Exercise: band gap, maximum zone-centre phonon frequency without LO shift and density for a set of crystals that contain phosphorus

The values in the table were not taken from experiment but calculated with rVV10 in the unnamed plane-wave code: they gave the band gap, maximum zone-centre phonon frequency without LO shift and density of 18 crystals that contain phosphorus.

| crystal | structure | band gap (eV) | max. phonon at Γ, no LO shift (cm⁻¹) | density (g/cm³) |
|---|---|---|---|---|
| As3PTe6 | Pm | 0.0 | 246.79 | 5.73 |
| PTeI | P3m1 | 0.7 | 282.67 | 5.16 |
| SnPBr | P3m1 | 0.3 | 289.35 | 4.62 |
| GaAsP2Se6 | R3 | 0.5 | 423.84 | 4.32 |
| AlGaSbP | P3m1 | 0.0 | 400.14 | 4.03 |
| InB2PN2 | Cm | 0.5 | 1146.27 | 3.64 |
| As3PS6 | Pm | 0.5 | 411.98 | 3.37 |
| ZrTiP2Cl2 | Pm | 1.4 | 366.25 | 3.34 |
| GaP | P6_3/mmc | 0.5 | 430.24 | 3.29 |
| NiPS3 | C2/m | 0.6 | 530.01 | 3.26 |
| PTeS2 | P1 | 0.8 | 439.13 | 3.17 |
| VFeP2S6 | C2 | 0.4 | 541.11 | 3.08 |
| GaB2PN2 | Cm | 1.4 | 1141.79 | 3.01 |
| AgBP2S6 | C2 | 1.0 | 624.72 | 2.93 |
| MnPS3 | C2/m | 0.0 | 526.40 | 2.90 |
| B3PN2 | P6_3/mmc | 0.0 | 1518.80 | 2.17 |
| BP | Fmm2 | 0.2 | 949.61 | 2.04 |
| PH20C20S12O4F6 | P-1 | 0.0 | 3086.06 | 1.92 |

Of all entries, PH20C20S12O4F6 had the highest maximum zone-centre phonon frequency without LO shift (3086.06 cm⁻¹) and As3PTe6 the lowest maximum zone-centre phonon frequency without LO shift (246.79 cm⁻¹). The table showed a tendency for the maximum zone-centre phonon frequency without LO shift to be lower in crystals whose density was higher. For InB2PN2 compared with MnPS3, the tendency was reversed. The density was 3.64 g/cm³ against 2.90 g/cm³, while the maximum zone-centre phonon frequency without LO shift was 1146.27 cm⁻¹ against 526.40 cm⁻¹, so InB2PN2 had the higher density and still the higher maximum zone-centre phonon frequency without LO shift. Likewise, GaAsP2Se6 did not follow the pattern. Its density was 4.32 g/cm³, higher than the 3.34 g/cm³ of ZrTiP2Cl2, while its maximum zone-centre phonon frequency without LO shift was 423.84 cm⁻¹ and thus higher than the 366.25 cm⁻¹ found for ZrTiP2Cl2. For the 3 entries that contain nitrogen, the mean maximum zone-centre phonon frequency without LO shift came to 1268.95 cm⁻¹, whereas the other entries gave 636.55 cm⁻¹.